**Table of effective hole mass, heat capacity at 300 K and static permittivity for crystals that contain sodium**

Calculations with PBEsol in VASP 6.6.1 supplied the effective hole mass, heat capacity at 300 K and static permittivity of the 9 crystals that contain sodium shown in the table.

```
crystal        structure  hole mass (mₑ)  isobaric heat capacity at 300 K (J/(K·mol of atoms))  static relative permittivity
Na4Br3Cl           Pm-3m           1.010                                                  25.8                          7.28
NaScO2              R-3m           0.963                                                  20.5                         15.85
Na2S        antifluorite           0.940                                                  24.2                          6.72
Na2In2SeS3            Cm           0.751                                                  24.2                         15.46
Na2Te       antifluorite           0.616                                                  24.9                          7.55
NaLi7Se4           P-43m           0.614                                                  22.8                          8.24
Na3Sc2InS6          C2/m           0.504                                                  23.6                         15.79
Na3Lu2YS6           C2/m           0.499                                                  23.7                         13.27
NaLuS2              R-3m           0.477                                                  23.7                         13.26
```

As the static permittivity increases, the heat capacity at 300 K tends to decrease. Take Na2In2SeS3 and NaLi7Se4. The static permittivity of Na2In2SeS3 is higher, 15.46 against 8.24, but its heat capacity at 300 K, 24.2 J/(K·mol of atoms), is higher than that of NaLi7Se4, 22.8 J/(K·mol of atoms).